Calculated formation energy and maximum atomic spin moment for crystals of space group Cmcm that contain zinc

We calculated the formation energy and maximum atomic spin moment of 8 crystals of space group Cmcm that contain zinc. The method was PBE. The program was VASP. The results are collected in the table below.

| crystal | formation energy (eV/atom) | max. spin moment of an atom (μB) |
|---|---|---|
| Rb2V2Zn5Sb2 | 0.19 | 0.51 |
| LaMn2Zn3 | -0.03 | 3.21 |
| Zn3Co5Ge2 | -0.04 | 1.01 |
| Rb2Zn4FeSb4 | -0.12 | 2.89 |
| La2Zn3Fe2Pb | -0.15 | 2.27 |
| La2Zn3Fe2Sn | -0.18 | 2.45 |
| La3ZnNi3 | -0.35 | 0.00 |
| Zn4Co2Pt6Si3 | -0.38 | 1.49 |

The formation energy does not rise or fall in any clear way with the maximum atomic spin moment. For these crystals, the two seem unrelated.